The following 14 crystals that contain germanium were calculated with PET-OMat-S in UPET. The table gives their density and mean nearest-neighbour distance. Unlike the other columns, the mean atomic mass follows from the formula alone.

```
crystal            density (g/cm³)  mean atomic mass (u)  mean nearest-neighbour distance (Å)
Si2GeSnO8 (C2)               3.206                  31.3                               1.6746
Si7Ge (P3m1)                 2.691                  33.7                               2.3748
GeO2 (R32)                   2.990                  34.9                               1.7606
Si4Ge (R-3m)                 2.927                  37.0                               2.3748
ZrGeN2 (R-3m)                6.025                  48.0                               2.3051
TiSiGe (C2/m)                5.352                  49.5                               2.5281
SiGe3 (Imm2)                 4.465                  61.5                               2.4275
In3Ge2BiS8 (C222)            4.965                  68.2                               2.6235
TaNiSiGe (Pmn2_1)            9.523                  85.1                               2.4287
Ge5Te4S (I4/mmm)             5.791                  90.6                               2.8385
GeP2Te4 (I-4m2)              5.750                  92.1                               2.7799
Ge3Sn5 (Cm)                  5.313                 101.4                               2.6730
Tl2GeI3Cl3 (R3m)             4.803                 107.6                               2.7116
SiGe4Pb3 (P-43m)             6.451                 117.5                               2.5947
```

The mean nearest-neighbour distance mostly increases along with the mean atomic mass, with some exceptions. Compare SiGe4Pb3 and Ge5Te4S: the mean atomic mass is 117.5 u for SiGe4Pb3 and 90.6 u for Ge5Te4S, so SiGe4Pb3 has the higher mean atomic mass. Its mean nearest-neighbour distance is nevertheless smaller, at 2.5947 Å against 2.8385 Å.